Here we give the density, density of states near the Fermi level and maximum atomic spin moment for 9 crystals of three elements. These are calculated values, obtained with PBE in VASP 6.6.1.

| crystal | structure | density (g/cm³) | DOS within 0.2 eV of the Fermi level (states/eV per atom) | max. spin moment of an atom (μB) |
|---|---|---|---|---|
| MnFe2Pt3 | P2/m | 14.561 | 0.6 | 3.62 |
| FeNi2Rh | Pmm2 | 9.501 | 0.9 | 2.95 |
| LiNdHg2 | Heusler | 9.214 | 2.1 | 3.25 |
| Cr3Fe3Ge2 | P-6m2 | 8.064 | 0.9 | 1.91 |
| Mn3PdN | Pm-3m | 7.786 | 0.7 | 3.04 |
| Nb4CrN5 | P-6m2 | 7.736 | 0.3 | 0.68 |
| MnWB8 | P2/m | 6.734 | 0.1 | 0.68 |
| Mn2NF | R-3m | 5.567 | 0.5 | 2.90 |
| TiAl2Co | I4/mmm | 4.794 | 0.8 | 0.68 |

- Crystals with a higher density tend to have a larger maximum atomic spin moment as well, though not without exceptions.
- Nb4CrN5 goes against the trend when set beside Mn2NF. Its density is higher, 7.736 g/cm³ against 5.567 g/cm³, while its maximum atomic spin moment is smaller, 0.68 μB against 2.90 μB.
- Although the density of Mn3PdN (7.786 g/cm³) is close to that of Nb4CrN5 (7.736 g/cm³), their maximum atomic spin moment differs clearly, at 3.04 μB and 0.68 μB.